This table gathers the mean nearest-neighbour distance, elastic constant C11 and bulk modulus of 14 crystals of space group Fm-3m, all computed at the PET-MAD-S 1.6 level with UPET 0.3.1.

```
crystal,mean nearest-neighbour distance (Å),C11 (GPa),bulk modulus (GPa)
AlRe3,2.66,316.50,285
AlRh7,2.68,365.23,237
Cs2CdHgCl6,2.85,46.76,33
Li6CdCl8,2.59,51.78,31
Li6MgCl8,2.53,53.03,31
Cs2CdPbH6,2.32,45.82,30
Cs2CdPbCl6,2.89,54.77,29
Li3Ag,2.78,27.82,26
Cs2NaAlCl6,2.65,41.41,23
Cs2LiLaCl6,2.84,34.51,21
Sr3In,3.71,22.55,20
K6CdCl8,2.91,39.46,18
Cs2RbBiH6,2.48,37.01,16
Rb2WCl6,2.63,18.34,15
```

Among these crystals, AlRe3 has the highest bulk modulus, at 285 GPa, and Rb2WCl6 the lowest, at 15 GPa. As a rule, though not without exceptions, the bulk modulus rises with the elastic constant C11. The trend fails for Cs2CdPbCl6 against Cs2CdHgCl6: Cs2CdPbCl6 leads in elastic constant C11 (54.77 GPa against 46.76 GPa), but its bulk modulus is lower (29 GPa against 33 GPa). A further departure from the trend concerns K6CdCl8 and Li3Ag. Although the elastic constant C11 of K6CdCl8 is higher, at 39.46 GPa compared with 27.82 GPa, its bulk modulus is lower, with 18 GPa against 26 GPa for Li3Ag. A mean bulk modulus of 182 GPa is found for the 3 entries that contain aluminium, compared with 25 GPa for the rest.